This file holds density of states near the Fermi level, lattice parameter b and lattice parameter a for 6 crystals of the NiAs type. The values come from PBEsol calculations run in VASP 6.6.1. Note on mean atomic mass: it is derived from the formula alone.

| crystal | DOS within 0.2 eV of the Fermi level (states/eV per atom) | b (Å) | a (Å) | mean atomic mass (u) |
|---|---|---|---|---|
| CrSb | 0.58 | 6.835 | 3.9468 | 87 |
| ZrGe | 0.36 | 6.508 | 3.7669 | 82 |
| HfSi | 0.35 | 6.370 | 3.6869 | 103 |
| MnSb | 0.76 | 6.913 | 3.9827 | 88 |
| ZnTe | 0.28 | 6.937 | 4.0003 | 96 |
| TiTe | 0.64 | 6.255 | 3.6111 | 88 |

Lattice parameter b and lattice parameter a give the same ranking for every crystal here. ZnTe has the largest lattice parameter b in the table, 6.937 Å. TiTe has the smallest lattice parameter b, 6.255 Å.